Crystals of space group I-4m2: effective electron mass, density and elastic constant C44

Using PBEsol as implemented in the unnamed plane-wave code, we obtain the effective electron mass, density and elastic constant C44 of 14 crystals of space group I-4m2, shown in the table. The mean atomic mass is fixed by the formula and needs no calculation.

| crystal | electron mass (mₑ) | density (g/cm³) | mean atomic mass (u) | C44 (GPa) |
|---|---|---|---|---|
| Hf2SiGeO8 | 0.5 | 7.242 | 48.8 | 96 |
| LuTaSi2O8 | 1.8 | 6.924 | 45.0 | 100 |
| Li2LuInO4 | 0.4 | 6.796 | 46.0 | 70 |
| AlGa2In2N5 | 0.1 | 6.099 | 46.6 | 112 |
| LuScAs2O8 | 0.5 | 5.721 | 41.5 | 75 |
| Si4PbC5 | 0.3 | 5.421 | 38.0 | 167 |
| Mg2Zn2CdTe5 | 0.1 | 4.938 | 93.0 | 20 |
| Li2ScInO4 | 0.4 | 4.712 | 29.7 | 79 |
| Mg2Zn2CdSe5 | 0.1 | 4.570 | 68.7 | 26 |
| Ti2SiGeO8 | 3.8 | 4.463 | 27.0 | 94 |
| Ga2InP3 | 0.1 | 4.412 | 57.9 | 56 |
| Si4SnC5 | 0.3 | 4.270 | 29.1 | 192 |
| Al2In3P5 | 0.2 | 3.946 | 55.3 | 48 |
| Mg3Te2Se | 0.2 | 3.659 | 67.8 | 17 |

Crystals with a higher mean atomic mass tend to have a lower elastic constant C44, although the trend is not strict. Compared with Li2ScInO4, AlGa2In2N5 has a higher mean atomic mass (46.6 u against 29.7 u) but a higher elastic constant C44 (112 GPa against 79 GPa), contrary to the trend. Another exception involves Hf2SiGeO8 and LuScAs2O8. The mean atomic mass of Hf2SiGeO8 is higher, at 48.8 u compared with 41.5 u, but its elastic constant C44 of 96 GPa is higher than the 75 GPa of LuScAs2O8.